For 7 films with (111) faces, the density of states near the Fermi level and surface energy were calculated with PBE, using FLEUR MaX-R8.1, and the results are collected in the following table.

| crystal | crystal structure | film | DOS within 0.2 eV of the Fermi level (states/eV per atom) | surface energy (J/m²) |
|---|---|---|---|---|
| Cu(111) | fcc | 10.5 Å | 0.3 | 1.33 |
| PtSn2(111) | fluorite | 3.8 Å | 0.8 | 0.57 |
| CoSi2(111) | fluorite | 12.4 Å | 0.5 | 1.44 |
| Co(111) | fcc | 18.3 Å | 1.1 | 2.09 |
| Fe(111) | bcc | 5.7 Å | 1.2 | 2.80 |
| Al(111) | fcc | 14.0 Å | 0.5 | 0.81 |
| FeNi3(111) | Cu3Au type | 4.1 Å | 1.2 | 2.01 |

In general, the density of states near the Fermi level increases with the surface energy, although the correspondence is not strict. Cu(111) departs from this tendency. Its surface energy is higher than that of PtSn2(111) (1.33 J/m² against 0.57 J/m²), yet its density of states near the Fermi level is lower (0.3 states/eV per atom against 0.8 states/eV per atom).